Computed values: volume per atom, Debye temperature and band gap of crystals that contain scandium

This table holds calculated volume per atom, Debye temperature and band gap for 10 crystals that contain scandium. The method was PBEsol, run in VASP 6.6.1.

```
crystal     structure  volume per atom (Å³)  elastic Debye temperature (K)  band gap (eV)
Sc3GeSn         Pm-3m                24.377                            343          0.000
Sc2InCuO4       P-6m2                13.435                            447          0.000
YScTaNbO8          P2                11.975                            362          3.709
Sc3AlN4        P4/mmm                10.589                            934          0.000
ScAlO3           P3m1                11.061                            570          3.510
LuScGa2O6       P-3m1                11.347                            525          2.710
Sc4SeN3         Pm-3m                13.392                            695          0.000
ScRh3      Cu3Au type                14.515                            415          0.000
YSc4N5           I4/m                11.837                            816          0.000
YSc2GaN4         P2/m                11.679                            680          0.401
```

Where the volume per atom is larger, the Debye temperature is mostly lower. Check Sc4SeN3 and LuScGa2O6 for yourself. Sc4SeN3 has the larger volume per atom (13.392 Å³, against 11.347 Å³ for LuScGa2O6), yet its Debye temperature (695 K) is higher than that of LuScGa2O6 (525 K). In Debye temperature, Sc3AlN4 leads the table with 934 K. Sc3GeSn comes last with 343 K. PBEsol tends to underestimate band gaps compared with measurement.